Calculations with r2SCAN in the unnamed plane-wave code gave the lattice parameter b and lattice parameter a of 12 crystals of space group Pbam that contain oxygen. The table shows the results.

| crystal | b (Å) | a (Å) |
|---|---|---|
| Al4Bi2O9 | 8.13 | 7.7379 |
| Zn2SiO4 | 9.32 | 4.9261 |
| Ca2PtO4 | 9.49 | 5.7359 |
| Cd2SiO4 | 9.55 | 5.4314 |
| Mg2SnO4 | 9.83 | 5.1482 |
| Ca2Cr2O5 | 10.03 | 5.3475 |
| Ca2Co2O5 | 10.07 | 5.3752 |
| Ca2Mn2O5 | 10.14 | 5.4129 |
| HfCd2O4 | 10.20 | 5.5268 |
| Ca2Ir2O5 | 10.35 | 5.1551 |
| Ta2O5 | 12.12 | 5.6053 |
| Nb2O5 | 12.37 | 5.4863 |

There is no clear trend between the lattice parameter b and the lattice parameter a among these crystals. The smallest lattice parameter a belongs to Zn2SiO4 (4.9261 Å). The largest belongs to Al4Bi2O9 (7.7379 Å).